The table below lists the elastic constant C12, volume per atom and density of 10 crystals that contain tantalum. I calculated all values with PET-OMat-S in UPET.

| crystal | structure | C12 (GPa) | volume per atom (Å³) | density (g/cm³) |
|---|---|---|---|---|
| TiTaRe2 | P4mm | 175.83 | 15.94 | 15.7 |
| TaNbS8 | P422 | 25.66 | 18.64 | 4.7 |
| TaSbS8 | P422 | 34.33 | 21.70 | 4.3 |
| TaCoW | P3m1 | 256.87 | 15.20 | 15.4 |
| TaRu9W2 | P-3m1 | 184.56 | 14.51 | 13.9 |
| TiTaNb2 | P4mm | 121.26 | 17.98 | 9.6 |
| TiTaMo2 | P4/mmm | 148.23 | 16.36 | 10.7 |
| TaNbP2 | P-6 | 146.96 | 18.21 | 7.7 |
| ZrTaCN | P4/mmm | 231.00 | 11.68 | 10.6 |
| ZrTa2N3 | P-3m1 | 221.17 | 11.22 | 12.2 |

Of all the crystals here, TaCoW has the highest elastic constant C12 (256.87 GPa), while TaNbS8 has the lowest (25.66 GPa). Crystals with a larger volume per atom mostly have a lower elastic constant C12.

Compare TaCoW with ZrTa2N3. Although TaCoW has the larger volume per atom, 15.20 Å³ against 11.22 Å³, its elastic constant C12 of 256.87 GPa is higher than that of ZrTa2N3, 221.17 GPa. The mean elastic constant C12 is 97.96 GPa for the 3 crystals that contain niobium and 178.86 GPa for all other crystals here.